# Estimated Vickers hardness, transverse speed of sound and minimum optical phonon frequency calculated for crystals of three elements

The estimated Vickers hardness, transverse speed of sound and minimum optical phonon frequency of 9 crystals of three elements, calculated at the PET-OMAD-S level with UPET, are listed in the table.

| crystal | estimated Vickers hardness (GPa) | transverse speed of sound (km/s) | min. optical phonon at Γ (cm⁻¹) |
|---|---|---|---|
| AlB2N3 (P3m1) | 29 | 7.6 | 232 |
| Ga4InN5 (R3m) | 13 | 3.7 | 66 |
| Al4PN3 (P-43m) | 11 | 4.9 | 213 |
| Si3Sn3N8 (R3) | 11 | 3.6 | 105 |
| Al2PN (Pmn2_1) | 8 | 4.4 | 112 |
| Ga4As3N (P-43m) | 7 | 2.9 | 86 |
| Al2BSb3 (P3m1) | 5 | 2.5 | 44 |
| AlIn2As3 (Imm2) | 4 | 2.3 | 50 |
| InBSb2 (P3m1) | 3 | 1.9 | 38 |

The transverse speeds of sound range from 1.9 km/s for InBSb2 to 7.6 km/s for AlB2N3. Crystals with a higher transverse speed of sound tend to show a higher minimum optical phonon frequency as well. One counterexample is found in Ga4InN5, whose transverse speed of sound is higher than that of Si3Sn3N8 (3.7 km/s against 3.6 km/s) while its minimum optical phonon frequency is lower (66 cm⁻¹ against 105 cm⁻¹). The 6 crystals that contain nitrogen show a mean transverse speed of sound of 4.5 km/s, compared with 2.2 km/s for the remaining ones.